## Calculated minimum direct gap and effective electron mass of crystals that contain fluorine

What follows is a table of minimum direct gap and effective electron mass for 12 crystals that contain fluorine, computed with CP2K at the PBE level. The mean atomic mass in the table is not a result of the calculations but follows directly from the chemical formula.

```
crystal          minimum direct gap (eV)  mean atomic mass (u)  electron mass (mₑ)
SrF2 (fluorite)                     6.79                 41.87                 0.5
KNaGeF6 (F-43m)                     5.54                 27.63                 0.7
Li4AgF5 (R-3m)                      2.46                 23.06                 1.7
CdF2 (rutile)                       2.89                 50.14                 0.4
La4N3F3 (P2/m)                      1.05                 65.47                 0.5
HfInN2F (P-6m2)                     0.62                 68.06                 0.1
Tl3IrF6 (Fm-3m)                     1.21                 91.93                 0.5
KSrCO3F (P-6m2)                     4.20                 29.39                 0.6
Cd2ClOF (Cmme)                      0.96                 59.05                 0.3
Tl3BiF6 (Fm-3m)                     2.65                 93.61                 0.8
Os2P2NF (Pc)                        0.61                 79.24                 1.1
BaPbF4 (R-3m)                       4.86                 70.09                 0.6
```

The minimum direct gaps do not follow the effective electron masses in any clear way across this set.